Results for crystals of space group Cmmm: maximum zone-centre phonon frequency without LO shift, Debye temperature, mean nearest-neighbour distance and Poisson's ratio

For 12 crystals of space group Cmmm, the maximum zone-centre phonon frequency without LO shift, Debye temperature, mean nearest-neighbour distance and Poisson's ratio were calculated with EAM using LAMMPS, and the results are given below.

| crystal | max. phonon at Γ, no LO shift (cm⁻¹) | elastic Debye temperature (K) | mean nearest-neighbour distance (Å) | Poisson's ratio |
|---|---|---|---|---|
| ZrTa | 195.2 | 265 | 2.970 | 0.342 |
| TaW3 | 222.3 | 344 | 2.742 | 0.299 |
| CuPd3 | 232.3 | 292 | 2.712 | 0.373 |
| CoW7 | 237.7 | 365 | 2.710 | 0.280 |
| TiTa | 243.0 | 274 | 2.837 | 0.342 |
| FeCoPd2 | 254.9 | 338 | 2.642 | 0.358 |
| CoNiPd2 | 260.5 | 330 | 2.637 | 0.354 |
| Fe2CoPt | 269.0 | 273 | 2.558 | 0.382 |
| TaWMo4 | 269.5 | 397 | 2.736 | 0.306 |
| Fe2NiPt | 269.8 | 289 | 2.545 | 0.369 |
| Fe2CoPd | 270.1 | 337 | 2.603 | 0.356 |
| Fe2CoNi | 297.2 | 350 | 2.514 | 0.352 |

Crystals with a higher maximum zone-centre phonon frequency without LO shift tend to have a smaller mean nearest-neighbour distance. Against this tendency, the mean nearest-neighbour distance of TaWMo4 (2.736 Å) is larger than that of FeCoPd2 (2.642 Å), even though the maximum zone-centre phonon frequency without LO shift of TaWMo4 (269.5 cm⁻¹) is higher than that of FeCoPd2 (254.9 cm⁻¹). When one element is exchanged for the next heavier member of its group, as in Fe2CoNi 297.2 cm⁻¹, Fe2CoPd 270.1 cm⁻¹, Fe2CoPt 269.0 cm⁻¹, the maximum zone-centre phonon frequency without LO shift drops each time. When the table is divided into the 5 crystals that contain iron and the rest, mean values of the maximum zone-centre phonon frequency without LO shift of 272.2 cm⁻¹ and 237.2 cm⁻¹ are found.